## Calculated density of states near the Fermi level and work function for films that contain niobium

We calculated the density of states near the Fermi level and work function of 16 films that contain niobium with PBEsol in GPAW 26.7.0, and the table collects the results.

```
crystal         crystal structure                     film  DOS within 0.2 eV of the Fermi level (states/eV per atom)  work function (eV)
TiNbSi4(100)                 Amm2                    7.0 Å                                                      0.502               4.609
TaNbC2(11-20)               P-6m2                    7.6 Å                                                      0.404               3.882
NbW2Si6(001)                 Fmmm                   20.5 Å                                                      0.398               4.476
NbMoAs2(11-20)              P-6m2                    9.5 Å                                                      0.753               4.378
NbAlN2(11-20)                R-3m                    7.2 Å                                                      0.381               3.783
NbRuO4(010)                  Cmmm                    9.9 Å                                                      0.728               4.978
Nb2C(10-10)             CdI2 type                   10.8 Å                                                      0.690               3.311
HfNb2CN2(010)                Imm2                    8.8 Å                                                      0.384               2.952
TiNb(0001)                      –   9 Å, Nb at the surface                                                      1.765               4.939
Nb2Mo3(001)                     –   8 Å, Nb at the surface                                                      1.109               3.935
NbAl12(001)                  Im-3                   11.4 Å                                                      0.432               4.170
Ti11Nb2(0001)                   –  12 Å, Nb at the surface                                                      1.033               3.442
Nb2CN(11-20)                 P3m1                    4.9 Å                                                      0.362               3.972
NbC(11-20)               P6_3/mmc                    7.8 Å                                                      0.425               3.786
ZrNbP(001)                   Pnma                    4.1 Å                                                      0.810               3.919
NbVO4(110)                 I4_1md                    9.4 Å                                                      0.422               5.302
```

Knowing the density of states near the Fermi level of a crystal in this table says little about its work function.